## Results for density and volume per atom of crystals of space group I4/mmm

Below, 16 crystals of space group I4/mmm are listed together with their density and volume per atom, which were obtained from PBE calculations in the unnamed plane-wave code. The values of mean atomic mass were obtained from the formula, not from the calculations. Slightly larger volumes than measured, and hence slightly too low densities, are usually obtained with PBE.

<table>
<tr><th>crystal</th><th>density (g/cm³)</th><th>mean atomic mass (u)</th><th>volume per atom (Å³)</th></tr>
<tr><td>NaY3</td><td>3.70</td><td>72.4</td><td>32.48</td></tr>
<tr><td>Li2B2C</td><td>1.91</td><td>9.5</td><td>8.24</td></tr>
<tr><td>SnH2</td><td>5.11</td><td>40.2</td><td>13.07</td></tr>
<tr><td>Be3CdSe4</td><td>5.00</td><td>56.9</td><td>18.92</td></tr>
<tr><td>P</td><td>3.39</td><td>31.0</td><td>15.18</td></tr>
<tr><td>HfB4</td><td>5.59</td><td>44.3</td><td>13.17</td></tr>
<tr><td>Al2Ru</td><td>6.12</td><td>51.7</td><td>14.01</td></tr>
<tr><td>Ga3S2</td><td>4.35</td><td>54.7</td><td>20.86</td></tr>
<tr><td>AlAs5</td><td>5.21</td><td>66.9</td><td>21.32</td></tr>
<tr><td>MoSi3</td><td>5.42</td><td>45.1</td><td>13.81</td></tr>
<tr><td>Al3Au</td><td>6.91</td><td>69.5</td><td>16.70</td></tr>
<tr><td>Bi2Te3</td><td>8.06</td><td>160.2</td><td>32.98</td></tr>
<tr><td>AlSi2</td><td>3.00</td><td>27.7</td><td>15.33</td></tr>
<tr><td>Be3Se</td><td>3.48</td><td>26.5</td><td>12.63</td></tr>
<tr><td>Rb</td><td>1.61</td><td>85.5</td><td>88.37</td></tr>
<tr><td>Be2Se</td><td>2.37</td><td>32.3</td><td>22.64</td></tr>
</table>

The largest volume per atom in the table is found for Rb (88.37 Å³), the smallest for Li2B2C (8.24 Å³). Crystals with a larger volume per atom tend to have a higher mean atomic mass as well. An exception is found in AlSi2 and HfB4: the volume per atom of AlSi2 is larger (15.33 Å³ against 13.17 Å³), yet its mean atomic mass is lower (27.7 u against 44.3 u). A deviation of the same kind is observed for Be2Se relative to Al2Ru. The volume per atom of Be2Se is larger, at 22.64 Å³ against 14.01 Å³, but a lower mean atomic mass is obtained for it (32.3 u against 51.7 u). For NaY3 and Bi2Te3, the volumes per atom of 32.48 Å³ and 32.98 Å³ are close, whereas the mean atomic masses, 72.4 u and 160.2 u, are not.